A table of calculated band gaps for crystals of space group P2_1/m that contain oxygen

Using SIESTA and PBEsol, we determined the band gaps of 6 crystals of space group P2_1/m that contain oxygen. The table summarizes these results. The crystal structures had been relaxed with PBE before these calculations. The mean atomic mass was not a result of the calculations but followed from the chemical formula.

```
crystal	mean atomic mass (u)	band gap (eV)
PbSeO3	66.83	2.637
CsPH2O4	28.74	5.003
TaNbO5	50.55	2.039
ZrTiO4	33.85	2.788
RbPH2O4	22.81	4.918
HfTiO4	48.39	2.836
```

Among these crystals, the band gap was largest for CsPH2O4, with 5.003 eV, and smallest for TaNbO5, with 2.039 eV. Crystals with a larger band gap mostly showed a lower mean atomic mass. The tendency did not hold for PbSeO3 compared with TaNbO5: with a larger band gap (2.637 eV against 2.039 eV), PbSeO3 had a higher mean atomic mass, 66.83 u against 50.55 u.